We consider 9 films with (010) faces. Their net spin moment per atom and density of states near the Fermi level were calculated with SIESTA at the PBE level and are listed below.

```
crystal        crystal structure                     film  net moment per atom (μB)  DOS within 0.2 eV of the Fermi level (states/eV per atom)
VFeB2(010)                  Amm2                    9.0 Å                     0.475                                                      0.623
FeNiB2(010)                 Amm2                    8.7 Å                     0.359                                                      0.488
Fe3Co(010)                  Cmmm                    6.0 Å                     2.470                                                      0.895
CoNi2Ge3(010)                  –  10 Å, Co at the surface                     0.116                                                      0.577
TiTaO4(010)                 Cmmm                   10.2 Å                     0.133                                                      0.424
FeCoB2(010)                 Amm2                    4.3 Å                     0.565                                                      0.883
Co3NiCu(010)                Imm2                    7.1 Å                     1.181                                                      1.145
FeCo(010)                   Amm2                    8.0 Å                     2.260                                                      0.864
FeCoB(010)                  Ima2                    5.0 Å                     1.136                                                      0.837
```

Of the crystals listed, Fe3Co(010) has the largest net spin moment per atom, 2.470 μB, and CoNi2Ge3(010) the smallest, 0.116 μB. On the whole, the crystals with the larger net spin moment per atom are also those with the higher density of states near the Fermi level. An exception is FeNiB2(010). Its net spin moment per atom of 0.359 μB exceeds the 0.116 μB of CoNi2Ge3(010), but its density of states near the Fermi level, 0.488 states/eV per atom, is lower than that of CoNi2Ge3(010), 0.577 states/eV per atom.